## Results for point defects in crystals that contain boron: defect formation energy, gap between filled and empty levels and outward shift of the neighbours

Here are the defect formation energy, gap between filled and empty levels and outward shift of the neighbours I got for 6 point defects in crystals that contain boron. All values were calculated in GPAW 26.7.0 with PBEsol.

| crystal | crystal structure | defect | defect formation energy (eV) | gap between filled and empty levels (eV) | mean outward shift of neighbours (Å) |
|---|---|---|---|---|---|
| AlBN2 | R3m | B-on-Al antisite, cell of 28 atoms | −0.201 | 3.115 | −0.196 |
| NaBH4 | P4_2/nmc | Na vacancy, cell of 23 atoms | 4.294 | 0.744 | 0.038 |
| B12AsP | R3m | As-on-P antisite, cell of 56 atoms | 0.865 | 2.507 | 0.054 |
| B2AsP | P-4m2 | As-on-B antisite, cell of 32 atoms | 3.899 | 0.000 | 0.328 |
| Ga5BAs6 | Pmm2 | As vacancy (site 1 of 4), cell of 23 atoms | 3.288 | 0.000 | 0.440 |
| B3SbAsP | P3m1 | As vacancy, cell of 23 atoms | 4.035 | 0.575 | 0.729 |

The gap between filled and empty levels and the outward shift of the neighbours tended to move in opposite directions: where the gap between filled and empty levels was larger, the outward shift of the neighbours was mostly smaller. The As vacancy in B3SbAsP and the As-on-B antisite in B2AsP did not fit this. The gap between filled and empty levels of the As vacancy in B3SbAsP was larger (0.575 eV against 0.000 eV), but its outward shift of the neighbours was larger, 0.729 Å against 0.328 Å.

For the defect energies, the defects were neutral and atoms were exchanged with the pure elements.